**Films with (111) faces: work function and surface energy**

The table lists the work function and surface energy of 9 films with (111) faces. All values were calculated with PBEsol in GPAW.

```
crystal,crystal structure,film,work function (eV),surface energy (J/m²)
In2Au(111),antifluorite,3.8 Å,4.2,0.63
Ge(111),Pm-3m,9.2 Å,4.5,1.00
NiAg3(111),Cu3Au type,11.3 Å,4.8,1.18
Cu3Pd(111),Cu3Au type,10.6 Å,5.0,1.60
Fe3Ni(111),Cu3Au type,6.1 Å,5.1,2.56
Co(111),fcc,16.0 Å,5.2,2.48
NiAu3(111),Cu3Au type,6.9 Å,5.3,1.14
AuPd3(111),Cu3Au type,9.1 Å,5.4,1.51
Ir(111),fcc,13.3 Å,5.6,2.60
```

Ir(111) has the largest work function of the table, 5.6 eV. In2Au(111) has the smallest, 4.2 eV. In most pairs of crystals, the one with the higher surface energy also has the larger work function. Compare Cu3Pd(111) with NiAu3(111). Cu3Pd(111) has the higher surface energy of the two, 1.60 J/m² against 1.14 J/m². Its work function is still smaller, 5.0 eV against 5.3 eV. This pair is an exception.